### Electron affinity, ionisation energy, band gap and mean nearest-neighbour distance across films with (010) faces that contain selenium

The table below lists the electron affinity, ionisation energy, band gap and mean nearest-neighbour distance of 11 films with (010) faces that contain selenium, all calculated with r2SCAN in VASP 6.6.1.

| crystal | crystal structure | film | electron affinity (eV) | ionisation energy (eV) | band gap (eV) | mean nearest-neighbour distance (Å) |
|---|---|---|---|---|---|---|
| Cd5Se2S3(010) | Cm | 6.3 Å | 3.976 | 6.0 | 2.03 | 2.5194 |
| ZnCdSeS(010) | Pmc2_1 | 7.0 Å | 3.768 | 6.0 | 2.22 | 2.4029 |
| Zn2BeSeS2(010) | Imm2 | 5.6 Å | 3.188 | 5.9 | 2.70 | 2.1853 |
| ZnCdSe2(010) | Pmc2_1 | 21.6 Å | 4.253 | 5.8 | 1.59 | 2.5013 |
| ZnCd2Te2Se(010) | Imm2 | 6.6 Å | 3.884 | 5.4 | 1.51 | 2.6397 |
| InCuSeS(010) | Cc | 8.0 Å | 4.224 | 5.2 | 0.94 | 2.3405 |
| Ge6TeSe5(010) | Cm | 11.9 Å | 4.127 | 5.1 | 1.01 | 2.5276 |
| Ag4TeSe(010) | Pc | 8.7 Å | 4.194 | 5.0 | 0.80 | 2.6423 |
| Pb3TeSe2(010) | C2/c | 13.2 Å | 3.860 | 4.9 | 1.01 | 2.9253 |
| Cd2Pb3Se5(010) | C2/m | 9.0 Å | 3.584 | 4.8 | 1.25 | 2.8347 |
| Pb4Te2SeS(010) | C2/m | 6.6 Å | 4.288 | 4.5 | 0.19 | 2.9119 |

For the 3 crystals that contain lead, the ionisation energy averages 4.7 eV, whereas the other crystals come to 5.5 eV on average. There is a general tendency for the ionisation energy to be higher in crystals whose band gap is larger, with some exceptions. Cd2Pb3Se5(010) and InCuSeS(010) break the pattern: Cd2Pb3Se5(010) has the larger band gap of the two (1.25 eV versus 0.94 eV), and still its ionisation energy (4.8 eV) is lower than that of InCuSeS(010) (5.2 eV).